The table below lists the net spin moment per atom and electron affinity of 8 single layers, all calculated with LDA in SIESTA 5.4.2. Geometry: relaxed with rev-vdW-DF2 prior to the calculations recorded here.

\begin{tabular}{lrr}
\hline
crystal & net moment per atom (μB) & electron affinity (eV) \\
\hline
NiCl2 & 0.7 & 5.6 \\
CrFeBr6 & 1.0 & 6.3 \\
NiPO3 & 0.4 & 6.9 \\
MnGeP2Se6 & 0.5 & 4.5 \\
CrCl3 & 0.8 & 5.0 \\
CrBr3 & 0.8 & 5.0 \\
CrSBr & 1.0 & 5.5 \\
CdNi2Br6 & 0.4 & 5.6 \\
\hline
\end{tabular}

No clear tendency linked the electron affinity to the net spin moment per atom among these crystals. Mean electron affinity: 6.0 eV for the 3 crystals that contain nickel, 5.3 eV for the others. The electron affinity was largest for NiPO3 (6.9 eV) and smallest for MnGeP2Se6 (4.5 eV).